**Crystals of three elements: calculated mean nearest-neighbour distance and static permittivity**

In the table, calculated values of the mean nearest-neighbour distance and static permittivity are given for 11 crystals of three elements. The calculations were performed with Quantum ESPRESSO at the PBE level.

| crystal | structure | mean nearest-neighbour distance (Å) | static relative permittivity |
|---|---|---|---|
| LiPF6 | R-3 | 1.688 | 6 |
| Na2PtH4 | I4/mmm | 1.903 | 7 |
| RbIO3 | R3m | 2.094 | 8 |
| Al2GaN3 | Cmc2_1 | 1.913 | 9 |
| GaAlN2 | Pmc2_1 | 1.919 | 10 |
| Ca3PCl3 | Pm-3m | 2.854 | 11 |
| Al5GaP6 | Pmm2 | 2.383 | 11 |
| AlGa3O6 | R3 | 1.927 | 15 |
| ZrPtSi | half-Heusler | 2.653 | 20 |
| Cs2HBr | P4/mmm | 3.569 | 22 |
| Sc2InN3 | Immm | 2.244 | 50 |

Where the static permittivity is higher, the mean nearest-neighbour distance is mostly larger too. Not every pair fits. For Sc2InN3 the static permittivity is 50 and the mean nearest-neighbour distance is 2.244 Å. For Ca3PCl3 they are 11 and 2.854 Å. The mean nearest-neighbour distance of Sc2InN3 is smaller, although its static permittivity is higher. Of all entries, Sc2InN3 has the highest static permittivity and LiPF6 the lowest, with 50 and 6 respectively.